Calculations with PBEsol+D3 in GPAW 26.7.0 gave the density, mean nearest-neighbour distance and band gap listed here for 11 crystals with the cubic perovskite structure.

```
crystal,density (g/cm³),mean nearest-neighbour distance (Å),band gap (eV)
PbGeO3,9.67,2.0749,0.0
CeGaO3,7.42,2.0921,0.0
LaGaO3,7.28,2.1021,3.3
BaSnO3,7.27,2.2258,1.0
LaAlO3,6.66,2.0381,3.4
CsPbF3,6.05,2.5859,2.4
CsPbI3,5.03,3.3554,1.0
CsCdBr3,4.97,2.9515,0.7
CsGeBr3,4.59,2.9467,0.2
CsPbCl3,4.26,3.0223,1.7
CsCdCl3,4.20,2.8040,1.7
```

A larger mean nearest-neighbour distance is, as a rule, accompanied by a lower density. CsPbI3 departs from this pattern relative to CsCdCl3. Its mean nearest-neighbour distance is larger, 3.3554 Å against 2.8040 Å, while its density is higher, 5.03 g/cm³ against 4.20 g/cm³. CeGaO3 compared with LaAlO3 gives a second exception. Its mean nearest-neighbour distance is larger (2.0921 Å against 2.0381 Å), and its density is nevertheless higher (7.42 g/cm³ against 6.66 g/cm³). PbGeO3 and LaGaO3 show that a similar mean nearest-neighbour distance need not mean a similar density. The mean nearest-neighbour distances are 2.0749 Å and 2.1021 Å, the densities 9.67 g/cm³ and 7.28 g/cm³. CsPbI3 has the largest mean nearest-neighbour distance, 3.3554 Å, while LaAlO3 has the smallest, 2.0381 Å.

PBEsol+D3 usually underestimates band gaps compared with measurement.